The table below lists the band gap and shear modulus of 6 crystals that contain thallium, as calculated with PBEsol in CP2K.

<table>
<tr><th>crystal</th><th>structure</th><th>band gap (eV)</th><th>shear modulus (GPa)</th></tr>
<tr><td>GaTlAsP</td><td>R3m</td><td>0.0</td><td>31.8</td></tr>
<tr><td>ScTlSe2</td><td>R-3m</td><td>0.4</td><td>28.6</td></tr>
<tr><td>LuTlSe2</td><td>R-3m</td><td>0.8</td><td>27.4</td></tr>
<tr><td>InTlSeS</td><td>R3m</td><td>0.0</td><td>22.9</td></tr>
<tr><td>LaTlSe2</td><td>R-3m</td><td>1.2</td><td>21.6</td></tr>
<tr><td>Li2TlCd</td><td>F-43m</td><td>0.0</td><td>18.6</td></tr>
</table>

From these data, no systematic connection between band gap and shear modulus can be identified. The highest shear modulus in the table belongs to GaTlAsP (31.8 GPa). The lowest belongs to Li2TlCd (18.6 GPa).